# Calculated density and lattice parameter a of crystals of space group P-3m1

The density and lattice parameter a of 13 crystals of space group P-3m1 are given in the table below. None of these values is measured: each was calculated with vdW-DF-cx in VASP 6.6.1.

```
crystal    density (g/cm³)  a (Å)
Hf2TiSi3               7.6  3.786
LiCrTe2                5.8  3.999
Ti3MoGe2               7.0  4.460
CrCuTe2                7.4  4.090
CrAgTe2                7.5  4.155
Al2PN                  3.5  2.984
CrAuTe2                9.2  4.268
In2PN                  6.8  3.410
Ti3Cu2Mo               7.0  4.346
Ga2PN                  5.9  3.097
Ge2As2Te5              6.4  4.123
Ti3MoSi2               5.6  4.400
Hf2TiC3               10.5  3.204
```

Looking at the lattice parameter a, the two ends of the range are Ti3MoGe2 at 4.460 Å and Al2PN at 2.984 Å. For these crystals, the density and the lattice parameter a seem to vary independently of each other.